## Point defects in crystals that contain silicon compared by defect formation energy, maximum shift of a host atom and maximum gap near the Fermi level

The table below lists the defect formation energy, maximum shift of a host atom and maximum gap near the Fermi level of 6 point defects in crystals that contain silicon. I calculated all values with LDA in the unnamed plane-wave code.

| crystal | crystal structure | defect | defect formation energy (eV) | max. shift of a host atom (Å) | max. gap near the Fermi level (eV) |
|---|---|---|---|---|---|
| Si5GeN8 | I-4 | Si vacancy (site 1 of 2), cell of 27 atoms | 11.1 | 0.2 | 2.81 |
| SiSn3C4 | P-43m | C vacancy, cell of 31 atoms | 1.6 | 0.2 | 1.10 |
| Li2SiO3 | Cmc2_1 | O interstitial, cell of 49 atoms | 1.6 | 0.7 | 4.07 |
| MgSiO3 | R-3 | H interstitial, cell of 41 atoms | 4.6 | 0.6 | 5.63 |
| Si7SnC8 | F-43m | C vacancy (next to 3 Si and 1 Sn), cell of 31 atoms | 2.2 | 0.5 | 0.72 |
| Si2Ge | Cm | Ge-on-Si antisite (site 2 of 8), cell of 24 atoms | 0.0 | 0.0 | 0.36 |

The maximum shifts of a host atom range from 0.0 Å for the Ge-on-Si antisite in Si2Ge up to 0.7 Å for the O interstitial in Li2SiO3. I see a general tendency for the maximum gap near the Fermi level to be larger when the maximum shift of a host atom is larger. It is a tendency, not a law. The rule does not hold for the C vacancy in Si7SnC8 compared with the Si vacancy in Si5GeN8. Its maximum shift of a host atom is larger (0.5 Å versus 0.2 Å), but its maximum gap near the Fermi level is smaller (0.72 eV versus 2.81 eV). The defects carry no charge, and their energies refer to atoms exchanged with the pure elements.